Using GPAW and PW91, the effective hole mass and band gap were calculated for 6 crystals that contain aluminium, as listed in the table below. The structures used here come from an earlier relaxation with r2SCAN. Unlike the other columns, the mean atomic mass is not computed but simply read off from the formula.

| crystal | hole mass (mₑ) | band gap (eV) | mean atomic mass (u) |
|---|---|---|---|
| ScAlN2 (Cm) | 1.2 | 2.653 | 25.0 |
| AlInB2P4 (Amm2) | 0.3 | 0.528 | 35.9 |
| AlGaInBP4 (Pm) | 0.3 | 0.748 | 43.3 |
| AlGa2InP4 (Amm2) | 0.2 | 1.355 | 50.6 |
| Al4SbAs3 (P3m1) | 0.3 | 0.602 | 56.8 |
| Al2GaSb2As (Imm2) | 0.1 | 0.541 | 73.7 |

The largest effective hole mass belongs to ScAlN2, and the smallest to Al2GaSb2As. A larger effective hole mass tends to come with a lower mean atomic mass in this table. Al4SbAs3 and AlGa2InP4 go against this: Al4SbAs3 has an effective hole mass of 0.3 mₑ and AlGa2InP4 one of 0.2 mₑ, but the mean atomic mass is 56.8 u for Al4SbAs3 and 50.6 u for AlGa2InP4, so that of Al4SbAs3 is higher. For the 3 crystals that contain gallium, the mean effective hole mass is 0.2 mₑ, while the other crystals average 0.6 mₑ.